**Computed density of states near the Fermi level and work function across films that contain nickel**

For 8 films that contain nickel, we calculated density of states near the Fermi level and work function with PBE+rVV10L, using VASP. The results are given in the following table. Before these calculations, all structures were relaxed with PBEsol.

```
crystal         crystal structure                    film  DOS within 0.2 eV of the Fermi level (states/eV per atom)  work function (eV)
MgNi2Sn(110)              Heusler                  10.8 Å                                                        0.6                4.24
HfCoNiSi2(100)              I-4m2                   3.7 Å                                                        0.6                4.41
CoNiSi4(101)               P4/mmm                  12.3 Å                                                        0.3                4.96
Ni2B(101)                  I4/mcm                   6.4 Å                                                        0.7                4.97
LuAlNiRe(110)               F-43m                   8.9 Å                                                        1.0                3.30
Ni2BiAs(11-20)              P-6m2                   3.8 Å                                                        0.6                4.08
Ni5Pd(100)                      –  8 Å, Ni at the surface                                                        1.6                4.63
LiNiSeS(11-20)               P3m1                   3.5 Å                                                        0.6                5.36
```

In this table, the work function and the density of states near the Fermi level show no clear relation to each other. The density of states near the Fermi level ranges from 0.3 states/eV per atom for CoNiSi4(101) to 1.6 states/eV per atom for Ni5Pd(100).